Below are calculated band gap and effective hole mass for 6 crystals that contain carbon. Method: r2SCAN, program: the unnamed code. The crystal structures were relaxed with PBE beforehand. No calculation is behind the mean atomic mass. It is read off the formula.

| crystal | structure | band gap (eV) | mean atomic mass (u) | hole mass (mₑ) |
|---|---|---|---|---|
| Si6SnC7 | R3m | 1.1 | 26.5 | 0.60 |
| SnC | R3m | 0.9 | 65.4 | 0.20 |
| Si4PbC5 | R3m | 0.7 | 38.0 | 0.60 |
| SiC | P6_3mc | 2.1 | 20.0 | 0.59 |
| HfSi6C7 | R3m | 1.2 | 30.8 | 0.79 |
| TiSiC2 | Cm | 1.2 | 25.0 | 0.89 |

SiC has the largest band gap in the table at 2.1 eV, and Si4PbC5 the smallest at 0.7 eV. As a rule, though with exceptions, the mean atomic mass is lower where the band gap is larger. Compare SnC and Si4PbC5: SnC has a band gap of 0.9 eV and Si4PbC5 one of 0.7 eV, so SnC has the larger band gap. Its mean atomic mass is higher, though: 65.4 u for SnC, 38.0 u for Si4PbC5.